Minimum direct gap, Debye temperature and elastic constant C33 of crystals of space group I-4m2 that contain arsenic

Listed here are 8 crystals of space group I-4m2 that contain arsenic with their minimum direct gap, Debye temperature and elastic constant C33, calculated with LDA in CP2K 2026.2.

| crystal | minimum direct gap (eV) | elastic Debye temperature (K) | C33 (GPa) |
|---|---|---|---|
| GaIn2AsP2 | 0.334 | 308.2 | 106.1 |
| Ga2InAs2P | 0.324 | 322.8 | 112.2 |
| Al2InAs2P | 1.204 | 352.6 | 105.3 |
| Al3SbAs2 | 1.273 | 353.4 | 100.8 |
| AlGa2As3 | 0.874 | 356.6 | 114.8 |
| Al3AsP2 | 1.793 | 485.0 | 125.6 |
| Al2BAs2P | 1.007 | 496.6 | 174.1 |
| B3SbAs2 | 0.957 | 602.1 | 256.1 |

- The highest Debye temperature in the table is that of B3SbAs2, 602.1 K. The lowest is that of GaIn2AsP2, 308.2 K.
- Crystals with a higher elastic constant C33 mostly have a higher Debye temperature as well.
- Compare GaIn2AsP2 and Al3SbAs2. The elastic constant C33 is 106.1 GPa for GaIn2AsP2 and 100.8 GPa for Al3SbAs2. The Debye temperature of GaIn2AsP2, 308.2 K, is nevertheless lower than that of Al3SbAs2, 353.4 K.
- The 3 crystals that contain indium have a mean Debye temperature of 327.9 K. The others have a mean of 458.7 K.